# Crystals of space group P2/m that contain ruthenium: density and lattice parameter a

Calculated density and lattice parameter a are given for 10 crystals of space group P2/m that contain ruthenium. The calculations used LDA and were run in VASP 6.6.1.

<table>
<tr><th>crystal</th><th>density (g/cm³)</th><th>a (Å)</th></tr>
<tr><td>HfV2RuS8</td><td>5.350</td><td>5.8297</td></tr>
<tr><td>CoNiRu2Si8</td><td>5.558</td><td>6.5595</td></tr>
<tr><td>FeRuS4</td><td>5.698</td><td>4.4362</td></tr>
<tr><td>CoPdRu2Si8</td><td>5.741</td><td>6.8728</td></tr>
<tr><td>CoPtRu2Si8</td><td>6.578</td><td>6.9059</td></tr>
<tr><td>FeRuSe4</td><td>7.839</td><td>4.7758</td></tr>
<tr><td>FeRuTe4</td><td>8.735</td><td>5.2078</td></tr>
<tr><td>CoRhRu2</td><td>12.165</td><td>4.4821</td></tr>
<tr><td>RhRu</td><td>12.872</td><td>4.5985</td></tr>
<tr><td>Ni2Pt3Ru5</td><td>15.286</td><td>6.4694</td></tr>
</table>

Of the crystals listed, CoPtRu2Si8 has the largest lattice parameter a, at 6.9059 Å, and FeRuS4 the smallest, at 4.4362 Å. No clear relation between the density and the lattice parameter a is apparent in this table. Averaged over the 3 crystals that contain silicon, the lattice parameter a is 6.7794 Å, against 5.1142 Å for the remaining crystals. The density of FeRuS4 (5.698 g/cm³) is close to that of CoPdRu2Si8 (5.741 g/cm³), while their lattice parameters a differ markedly: 4.4362 Å against 6.8728 Å. The lattice parameter a increases steadily along the series FeRuS4 4.4362 Å, FeRuSe4 4.7758 Å, FeRuTe4 5.2078 Å.

The results say nothing about whether every crystal listed can be produced. Some of them exist only on paper.